**Elemental crystals: elastic constant C11, density, elastic constant C44 and volume per atom**

For 15 elemental crystals I calculated the elastic constant C11, density, elastic constant C44 and volume per atom with SevenNet-l3i5, using SevenNet, and collected the results below.

| crystal | structure | C11 (GPa) | density (g/cm³) | C44 (GPa) | volume per atom (Å³) |
|---|---|---|---|---|---|
| Sn | bcc | 41.36 | 7.070 | 6 | 27.882 |
| Mn | bcc | 209.16 | 8.284 | 169 | 11.013 |
| Si | diamond | 141.88 | 2.284 | 57 | 20.421 |
| Sr | bcc | 8.15 | 2.819 | 14 | 51.618 |
| Au | bcc | 113.70 | 17.880 | 34 | 18.292 |
| Au | fcc | 154.16 | 18.040 | 9 | 18.130 |
| Te | P3_121 | 29.16 | 5.983 | 15 | 35.416 |
| S | Pm-3m | 67.01 | 3.129 | 11 | 17.015 |
| Ca | bcc | 12.65 | 1.587 | 13 | 41.949 |
| Te | Pm-3m | 73.74 | 6.485 | 3 | 32.672 |
| Ta | bcc | 235.05 | 16.396 | 17 | 18.326 |
| Sb | fcc | 49.97 | 7.382 | 11 | 27.388 |
| Ag | fcc | 111.07 | 9.913 | 30 | 18.069 |
| W | bcc | 455.52 | 18.826 | 84 | 16.216 |
| Ca | I4/mmm | 18.10 | 1.591 | 11 | 41.837 |

Elastic constant C11 and volume per atom tend to move in opposite directions here. The crystals with a higher elastic constant C11 mostly show a smaller volume per atom. Si and S go against this. Si has the higher elastic constant C11 of the two (141.88 GPa against 67.01 GPa), yet its volume per atom is larger: 20.421 Å³ against 17.015 Å³. The highest elastic constant C11 belongs to W (455.52 GPa), the lowest to Sr (8.15 GPa).